Below are the effective hole mass and volume per atom of 8 crystals that contain oxygen, all calculated with r2SCAN+D3(BJ) using the unnamed code.

```
crystal,structure,hole mass (mₑ),volume per atom (Å³)
ScAgO2,R-3m,0.707,13.6
Sc3Zn2GaO8,R-3m,1.261,11.4
ScZn3InO6,R3m,1.134,12.3
Bi2SeO5,Aem2,2.020,15.8
LaScO3,P-6m2,1.541,18.5
Zn3CdS2O2,Amm2,0.467,17.0
CeTeO,half-Heusler,1.263,24.9
Hf2SiGeO8,I-4,1.479,10.0
```

Knowing the volume per atom of a crystal in this set says little about its effective hole mass. At the top of the volume per atom range is CeTeO with 24.9 Å³, and at the bottom is Hf2SiGeO8 with 10.0 Å³. Calculations of this kind do not show whether all of these crystals can be made, and some of them exist only on paper.